### Sheets that contain arsenic: band gap and energy above the bulk

The table gives calculated values for 15 sheets that contain arsenic. It shows the band gap and energy above the bulk. We used rev-vdW-DF2 in Quantum ESPRESSO for all of them.

```
crystal,form,band gap (eV),energy above the bulk (J/m²)
As3H5O10,single layer,3.3,0.551
AsN,single layer,1.9,0.351
Ti2Tl2AsPSe10,single layer,0.9,0.277
As4Te3S3,single layer,0.9,0.418
As2Se3,2 layers,0.7,0.414
BAs,4 layers,0.6,0.323
SnAsSe3,2 layers,0.5,0.245
TiAsI,2 layers,0.2,0.454
As5P,2 layers,0.1,0.498
VGe2As,3 layers,0.0,0.730
Ni2As3P2F3,single layer,0.0,0.190
SiPbSbAs,2 layers,0.0,0.216
Tl3As5O9,2 layers,0.0,1.341
Ge3SnAsS2Cl,2 layers,0.0,0.466
GaAsTeSe2,single layer,0.0,0.343
```

The highest energy above the bulk belongs to Tl3As5O9, with 1.341 J/m². The lowest energy above the bulk belongs to Ni2As3P2F3, with 0.190 J/m². For these crystals, the energy above the bulk does not follow the band gap in any clear way.